## Band gap and formation energy for a set of crystals that contain aluminium

The table below lists the band gap and formation energy of 10 crystals that contain aluminium, as calculated with PBE in ABINIT. It should be kept in mind that the mean atomic mass is determined by the formula, not by the calculations.

<table>
<tr><th>crystal</th><th>structure</th><th>band gap (eV)</th><th>mean atomic mass (u)</th><th>formation energy (eV/atom)</th></tr>
<tr><td>YAl2GaO6</td><td>R32</td><td>2.7</td><td>30.9</td><td>−2.652</td></tr>
<tr><td>Al6P5N</td><td>P31m</td><td>1.5</td><td>27.6</td><td>−0.683</td></tr>
<tr><td>YAlOs3Si</td><td>P6_3/mmc</td><td>0.0</td><td>119.1</td><td>−0.319</td></tr>
<tr><td>BaCaAl7Ga</td><td>P2</td><td>0.0</td><td>43.6</td><td>−0.228</td></tr>
<tr><td>AlGaPN</td><td>Pm</td><td>0.0</td><td>35.4</td><td>−0.432</td></tr>
<tr><td>BaCaAl4Ga4</td><td>Cmmm</td><td>0.0</td><td>56.4</td><td>−0.345</td></tr>
<tr><td>Al4AsN3</td><td>P-43m</td><td>0.0</td><td>28.1</td><td>−0.793</td></tr>
<tr><td>TaAl3</td><td>I4/mmm</td><td>0.0</td><td>65.5</td><td>−0.317</td></tr>
<tr><td>Sc3AlN</td><td>Pm-3m</td><td>0.0</td><td>35.2</td><td>−1.092</td></tr>
<tr><td>TiTaNbAl9</td><td>Fmm2</td><td>0.0</td><td>47.0</td><td>−0.387</td></tr>
</table>

- BaCaAl7Ga stands at the upper end of the range, with a formation energy of −0.228 eV/atom, and YAl2GaO6 at the lower end, with −2.652 eV/atom.
- In general, the formation energy increases with the mean atomic mass, although the correspondence is not strict.
- YAl2GaO6 departs from this trend. Its mean atomic mass is higher than that of Al6P5N (30.9 u against 27.6 u), yet its formation energy is lower (−2.652 eV/atom against −0.683 eV/atom).
- A similar exception is presented by YAlOs3Si and BaCaAl7Ga. Of the two, YAlOs3Si has the higher mean atomic mass (119.1 u and 43.6 u, respectively), while its formation energy of −0.319 eV/atom is nonetheless lower than the value of −0.228 eV/atom obtained for BaCaAl7Ga.